### Calculated electron affinity, ionisation energy and band gap of films with (100) faces

Using VASP at the r2SCAN level, we calculated the electron affinity, ionisation energy and band gap of 11 films with (100) faces. The results are tabulated below.

```
crystal          crystal structure    film  electron affinity (eV)  ionisation energy (eV)  band gap (eV)
Cd5Se2S3(100)                I-4m2   8.4 Å                   4.194                     6.1          1.875
SrBiClO2(100)                 Cmcm   8.5 Å                   3.943                     6.0          2.038
Sc5InN6(100)                  C2/m   9.6 Å                   2.616                     3.6          0.953
ZnSiN2(100)                 Pna2_1   7.9 Å                   3.247                     5.7          2.447
CdAg2SiS4(100)               I-42m   8.3 Å                   5.471                     6.0          0.507
Sn3TeSe2(100)                 Immm   4.4 Å                   3.648                     4.6          0.932
Sr2MgWO6(100)                 I4/m   8.2 Å                   3.407                     5.5          2.127
Ga2In3P5(100)                I-4m2   6.0 Å                   4.694                     5.4          0.667
Ag2HgSiTe4(100)              I-42m  15.7 Å                   4.818                     5.6          0.779
YOF(100)                    P4/nmm   3.8 Å                   1.126                     5.9          4.750
Li2GePbS4(100)               I-42m   9.7 Å                   4.213                     6.5          2.243
```

Sorting the table by band gap shows the electron affinity generally decreasing, with some exceptions. For Li2GePbS4(100) and Sc5InN6(100) the pattern is reversed: Li2GePbS4(100) has the larger band gap (2.243 eV vs 0.953 eV) but the larger electron affinity (4.213 eV vs 2.616 eV). Of the crystals listed, CdAg2SiS4(100) has the largest electron affinity (5.471 eV) and YOF(100) the smallest (1.126 eV).